The table holds calculated density of states near the Fermi level and substitution energy for 9 point defects in crystals that contain magnesium. The method was PBEsol, and the program was VASP 6.6.1.

| crystal | crystal structure | defect | DOS within 0.4 eV of the Fermi level (states/eV per atom) | substitution energy (eV) |
|---|---|---|---|---|
| Mg | fcc | Au-doped, cell of 27 atoms | 0.467 | -1.03 |
| Mg6GaCu | Amm2 | Li-doped, cell of 32 atoms | 0.335 | -0.31 |
| LaMg2Al3 | P6/mmm | Zn-doped, cell of 36 atoms | 0.481 | -0.29 |
| La2Mg17 | R-3m | Ba-doped, cell of 38 atoms | 0.473 | 0.03 |
| MgCu2 | R-3m | In-doped, −1.5% biaxial strain in the (111) plane, cell of 24 atoms | 0.376 | 0.08 |
| MgCuSi | P-62m | Sn-doped, cell of 27 atoms | 0.383 | 0.17 |
| MgAg3 | I4/mmm | Cd-doped, cell of 32 atoms | 0.282 | 0.49 |
| MgSi | P-1 | Pb-doped, cell of 36 atoms | 0.302 | 1.00 |
| Mg2AsH | P4/mmm | Ge-doped, cell of 32 atoms | 0.126 | 1.37 |

Sort the crystals by substitution energy. The density of states near the Fermi level then mostly falls. So a higher substitution energy tends to mean a lower density of states near the Fermi level. The trend has exceptions. One is Zn-doped LaMg2Al3. Its substitution energy is -0.29 eV, above the -1.03 eV of Au-doped Mg. But its density of states near the Fermi level, 0.481 states/eV per atom, is higher than the 0.467 states/eV per atom of Au-doped Mg.

All defects here are neutral, and the energies refer to exchange of atoms with the pure elements.